## Change in volume per atom, distance to the site's neighbours and density of states near the Fermi level for chlorine-doped crystals

Below are change in volume per atom, distance to the site's neighbours and density of states near the Fermi level of 14 chlorine-doped crystals. All values were calculated with rev-vdW-DF2 in VASP 6.6.1.

| crystal | crystal structure | defect | change in volume (%) | mean distance to neighbours (Å) | DOS within 0.4 eV of the Fermi level (states/eV per atom) |
|---|---|---|---|---|---|
| HfPtTe2S2 | Pm | Cl-doped, cell of 24 atoms | 2.168 | 2.82 | 0.28 |
| TaSnSe2S2 | Pm | Cl-doped, cell of 24 atoms | −0.020 | 2.78 | 0.31 |
| Hf2TaSe6 | P-3m1 | Cl-doped, cell of 36 atoms | 0.806 | 2.77 | 0.27 |
| Ta2Se | P4/nmm | Cl-doped, cell of 24 atoms | 0.211 | 2.75 | 0.64 |
| ZrPtSe2S2 | P3m1 | Cl-doped, cell of 24 atoms | 0.479 | 2.68 | 0.21 |
| Pt4Se5S3 | P3m1 | Cl-doped, cell of 36 atoms | 0.924 | 2.59 | 0.31 |
| TaMoSe2S2 | P-6m2 | Cl-doped, cell of 24 atoms | 0.425 | 2.58 | 0.34 |
| NbRhTe2Se2 | Pm | Cl-doped, cell of 24 atoms | 1.004 | 2.57 | 0.34 |
| NbMoSe4 | P-6m2 | Cl-doped, cell of 24 atoms | 0.024 | 2.57 | 0.30 |
| Nb2WMoSe8 | Pmm2 | Cl-doped, cell of 24 atoms | −0.478 | 2.57 | 0.34 |
| TaMoSeS3 | P3m1 | Cl-doped, cell of 24 atoms | 0.006 | 2.56 | 0.26 |
| TaWSe4 | P-3m1 | Cl-doped, cell of 36 atoms | −0.510 | 2.53 | 0.35 |
| Ti2WMoTe8 | P3m1 | Cl-doped, cell of 36 atoms | −0.585 | 2.52 | 0.46 |
| NbWSe4 | P-6m2 | Cl-doped, cell of 24 atoms | −2.086 | 2.50 | 0.42 |

The largest change in volume per atom belongs to Cl-doped HfPtTe2S2 (2.168 %), the smallest to Cl-doped NbWSe4 (−2.086 %). The distance to the site's neighbours and the change in volume per atom tend to rise together: a larger distance to the site's neighbours mostly comes with a larger change in volume per atom. Compare Cl-doped TaSnSe2S2 and Cl-doped NbRhTe2Se2: the distance to the site's neighbours is larger for Cl-doped TaSnSe2S2 (2.78 Å, against 2.57 Å), but the change in volume per atom is smaller (−0.020 %, against 1.004 %).